# Computed volume per atom, refractive index and density of crystals that contain titanium

Each row of the table is one of 8 crystals that contain titanium, and the columns give the volume per atom, refractive index and density. All values come from calculations with PBE, run in VASP.

<table>
<tr><th>crystal</th><th>volume per atom (Å³)</th><th>long-wavelength refractive index</th><th>density (g/cm³)</th></tr>
<tr><td>HfTiPb2O6 (I4mm)</td><td>13.69</td><td>2.57</td><td>8.936</td></tr>
<tr><td>ZrHf2TiO8 (P2)</td><td>13.64</td><td>2.18</td><td>6.330</td></tr>
<tr><td>TiSiO4 (F-43m)</td><td>20.94</td><td>1.61</td><td>1.850</td></tr>
<tr><td>NaLi3TiSe4 (P-43m)</td><td>26.51</td><td>1.99</td><td>2.837</td></tr>
<tr><td>BaCaTi2O6 (Pmm2)</td><td>13.15</td><td>2.29</td><td>4.660</td></tr>
<tr><td>SrCaTi2O6 (P4/mmm)</td><td>11.99</td><td>2.51</td><td>4.425</td></tr>
<tr><td>HfTiO4 (F-43m)</td><td>27.44</td><td>1.64</td><td>2.929</td></tr>
<tr><td>ZrTiGe2O6 (Fm-3m)</td><td>12.84</td><td>3.00</td><td>4.919</td></tr>
</table>

Of all crystals in the table, HfTiO4 has the largest volume per atom (27.44 Å³) and SrCaTi2O6 the smallest (11.99 Å³). In most cases, a crystal whose refractive index is higher has a volume per atom that is smaller, although there are exceptions. Not every pair follows the trend. HfTiPb2O6, whose refractive index is higher than that of BaCaTi2O6 (2.57 versus 2.29), has a volume per atom of 13.69 Å³, which is larger than the 13.15 Å³ found for BaCaTi2O6. With a refractive index of 1.61 for TiSiO4 and 1.64 for HfTiO4, the two are close in this respect. Their volume per atom, however, differs clearly, at 20.94 Å³ against 27.44 Å³.